Calculations with PET-OMat-S in UPET supplied the Poisson's ratio and shear modulus shown here for 13 crystals that contain lead.

| crystal | structure | Poisson's ratio | shear modulus (GPa) |
|---|---|---|---|
| Pb3Se2S | C2/m | 0.285 | 24 |
| Pb2SeS | P4/mmm | 0.294 | 24 |
| La5Pb3Br | P6_3/mcm | 0.270 | 25 |
| Pb7Te2S5 | C2/m | 0.281 | 23 |
| HgPbTe2 | P4/mmm | 0.335 | 15 |
| Si4Pb | R3m | 0.267 | 34 |
| Pd5Pb3 | Pbam | 0.413 | 13 |
| Cd3PbSe2S2 | Pm | 0.423 | 7 |
| Cu2PbO3 | Cmmm | 0.333 | 37 |
| GeSnPb | Imm2 | 0.283 | 18 |
| Si4Ge3Pb2C3 | Cm | 0.286 | 23 |
| CaTi2PbO6 | Pmm2 | 0.273 | 37 |
| GaPb3 | Fm-3m | 0.448 | 4 |

In general, a higher Poisson's ratio goes with a lower shear modulus in this table. For Cu2PbO3 (Poisson's ratio 0.333, shear modulus 37 GPa) and Pb7Te2S5 (Poisson's ratio 0.281, shear modulus 23 GPa), the tendency fails: the higher Poisson's ratio belongs to Cu2PbO3, yet its shear modulus is higher.

The comparison of Pb2SeS with GeSnPb runs against the tendency too: Poisson's ratio is 0.294 for Pb2SeS and 0.283 for GeSnPb, so Pb2SeS has the higher Poisson's ratio, but shear modulus is 24 GPa for Pb2SeS and 18 GPa for GeSnPb, which makes it higher for Pb2SeS. At 0.448, the Poisson's ratio of GaPb3 is the highest listed. Si4Pb sits at the other end with 0.267. For HgPbTe2 and Cu2PbO3, the Poisson's ratio hardly differs (0.335 against 0.333), while the shear modulus does (15 GPa against 37 GPa).